Formation energy and band gap for crystals of space group R3

Below you will find 18 crystals of space group R3. Their formation energy and band gap were computed with PBE in VASP. The mean atomic mass does not come out of the calculations but follows from the chemical formula.

| crystal | formation energy (eV/atom) | band gap (eV) | mean atomic mass (u) |
|---|---|---|---|
| La5ScO9 | -3.43 | 3.812 | 58.9 |
| AlGaBi2O6 | -1.78 | 2.999 | 61.1 |
| Sc2GeSnO6 | -2.37 | 2.133 | 37.7 |
| LiGaSn2O6 | -1.71 | 1.865 | 41.0 |
| BaAl2SnO6 | -2.39 | 1.766 | 40.6 |
| Al2InP3 | -0.48 | 1.704 | 43.6 |
| GaInO3 | -1.65 | 1.357 | 46.5 |
| HfSi5C6 | -0.17 | 1.354 | 32.6 |
| TiAlRuBiO6 | -1.93 | 1.142 | 48.1 |
| Cr2BiAsO6 | -1.40 | 0.373 | 48.4 |
| Ni4SiGe3 | -0.21 | 0.000 | 60.1 |
| Ta3ZnMo3Ge | -0.09 | 0.000 | 121.1 |
| Pd4Te7S | -0.26 | 0.000 | 112.6 |
| Si7Sn | 0.20 | 0.000 | 39.4 |
| Ag2WSnS6 | -0.16 | 0.000 | 71.1 |
| Li2VOsO6 | -1.79 | 0.000 | 35.1 |
| GaIn3Se6 | -0.44 | 0.000 | 88.8 |
| Pd4Se7S | -0.24 | 0.000 | 84.2 |

On the whole, a higher formation energy goes with a smaller band gap in this table. Expect some exceptions. Not every pair follows this. For HfSi5C6 the formation energy is -0.17 eV/atom and the band gap is 1.354 eV. For Li2VOsO6 they are -1.79 eV/atom and 0.000 eV. So the higher formation energy here comes with the larger band gap. Among these crystals, Si7Sn has the highest formation energy (0.20 eV/atom) and La5ScO9 the lowest (-3.43 eV/atom). Keep in mind that PBE usually gives band gaps that are smaller than the measured values.